### Crystals of space group Pm: mean nearest-neighbour distance, density and formation energy

The table lists the mean nearest-neighbour distance, density and formation energy of 13 crystals of space group Pm, calculated with PET-OMAD-S in UPET.

| crystal | mean nearest-neighbour distance (Å) | density (g/cm³) | formation energy (eV/atom) |
|---|---|---|---|
| Al4GaIn5Sb10 | 2.7046 | 5.157 | -0.083 |
| ZrTi3Si4 | 2.4968 | 4.724 | -0.879 |
| Mg2Zn2TeSe3 | 2.4957 | 4.391 | -0.854 |
| SiGe | 2.3788 | 3.937 | 0.012 |
| AlGa7As5P3 | 2.3923 | 4.694 | -0.356 |
| AlGa2InP4 | 2.3798 | 3.915 | -0.373 |
| Pt8Si5Ge3 | 2.4352 | 12.971 | -0.651 |
| TiTaNbCN2 | 2.0877 | 9.017 | -1.032 |
| PdPt3Si4 | 2.4202 | 11.283 | -0.714 |
| KAuH2S2 | 1.7944 | 4.419 | -0.365 |
| TaSiC2 | 1.9459 | 7.943 | 0.062 |
| ZrSiC2 | 1.9709 | 4.794 | -0.118 |
| Cu2AgPd3Sn2 | 2.7033 | 10.624 | -0.280 |

Al4GaIn5Sb10 has the largest mean nearest-neighbour distance in the table, 2.7046 Å, and KAuH2S2 the smallest, 1.7944 Å. Here density and mean nearest-neighbour distance vary without a clear connection. With density 4.724 g/cm³ for ZrTi3Si4 and 4.794 g/cm³ for ZrSiC2, the two are close, yet their mean nearest-neighbour distances differ clearly: 2.4968 Å against 1.9709 Å.